Exercise on crystals of four elements: formation energy and minimum optical phonon frequency

We start from 15 crystals of four elements. For each of them the table gives the formation energy and minimum optical phonon frequency, calculated at the LDA level with VASP 6.6.1.

| crystal | structure | formation energy (eV/atom) | min. optical phonon at Γ (cm⁻¹) |
|---|---|---|---|
| Mg2ZnCdO4 | P4/mmm | −2.172 | 114.34 |
| HfSiN2O | Cc | −2.155 | 108.31 |
| Al3SbAsP | Imm2 | −0.356 | 69.73 |
| NaVSeS | P-6m2 | −1.075 | 53.28 |
| Mg2GaAgTe4 | I-42m | −0.509 | 37.93 |
| Mg2CdHg2S5 | I-4m2 | −0.835 | 26.76 |
| GaInSeS | P-6m2 | −0.544 | 20.21 |
| Zn3Hg2Te4Se | Imm2 | −0.298 | 17.07 |
| Sr2ZrTiO6 | P4mm | −3.609 | −55.96 |
| SrCaSn2O6 | Imm2 | −2.635 | −58.06 |
| AlBAsN | P-6m2 | −0.259 | −67.38 |
| SnPbSeS | P4/mmm | −0.514 | −94.21 |
| BaSrZr2O6 | Pmm2 | −3.678 | −105.33 |
| Sr2SnPbO6 | P4/mmm | −2.269 | −122.03 |
| SrVSeO2 | P4/mmm | −2.130 | −197.28 |

The minimum optical phonon frequency does not follow the formation energy in any recognisable way in this set. No crystal in the table exceeds Mg2ZnCdO4 in minimum optical phonon frequency (114.34 cm⁻¹), and none falls below SrVSeO2 (−197.28 cm⁻¹). With a formation energy of −0.509 eV/atom and −0.514 eV/atom, Mg2GaAgTe4 and SnPbSeS are almost alike in this respect. Their minimum optical phonon frequency is not: 37.93 cm⁻¹ against −94.21 cm⁻¹. Among the crystals that contain strontium, 5 in number, the minimum optical phonon frequency averages −107.73 cm⁻¹. The other crystals average 28.60 cm⁻¹.

Negative values in the phonon table are how imaginary frequencies are written. If a structure has one, we conclude that it is not stable in this form.